Calculations with UPET at the PET-OMat-S level furnish the outward shift of the neighbours and maximum shift of a host atom of the 15 aluminium vacancies collected in the following table.

\begin{tabular}{lrrrr}
\hline
crystal & crystal structure & defect & mean outward shift of neighbours (Å) & max. shift of a host atom (Å) \\
\hline
BaAlGe & P-6m2 & Al vacancy, cell of 23 atoms & -0.065 & 0.120 \\
Al4As3P & Amm2 & Al vacancy (next to 4 As), cell of 63 atoms & -0.295 & 0.295 \\
AlSb & I-4m2 & Al vacancy, +1.6\% biaxial strain in the (001) plane, cell of 53 atoms & -0.242 & 0.242 \\
AlRuW & P3m1 & Al vacancy, cell of 26 atoms & -0.003 & 0.036 \\
Al4GaP5 & Cm & Al vacancy (site 3 of 4), cell of 29 atoms & -0.062 & 0.082 \\
Al2BN3 & – & Al vacancy, sheet, cell of 23 atoms & 0.164 & 0.168 \\
Al2InN3 & P3m1 & Al vacancy (site 4 of 4), cell of 35 atoms & 0.346 & 0.397 \\
AlGa3AsP3 & R3m & Al vacancy, cell of 31 atoms & -0.106 & 0.348 \\
ScAlN2 & P4/mmm & Al vacancy, cell of 63 atoms & 0.234 & 0.278 \\
Al3Sb2As & P3m1 & Al vacancy (site 4 of 6), cell of 35 atoms & -0.309 & 0.330 \\
Al5InP6 & C222 & Al vacancy (site 3 of 3), cell of 23 atoms & -0.043 & 0.057 \\
AlGa3O6 & Cm & Al vacancy, cell of 39 atoms & 0.250 & 0.454 \\
Al3As2P & P3m1 & Al vacancy (next to 3 As and 1 P), cell of 23 atoms & -0.017 & 0.143 \\
Al4PN3 & Pm & Al vacancy (site 1 of 4), +1.5\% biaxial strain in the (001) plane, cell of 31 atoms & 0.258 & 0.569 \\
Al & P6\_3/mmc & Al vacancy (site 2 of 2), cell of 47 atoms & -0.029 & 0.034 \\
\hline
\end{tabular}

Knowing the outward shift of the neighbours of a crystal in this set would tell one little about its maximum shift of a host atom. Averaged over the 4 crystals that contain nitrogen, the outward shift of the neighbours is 0.251 Å, compared with -0.084 Å for the others.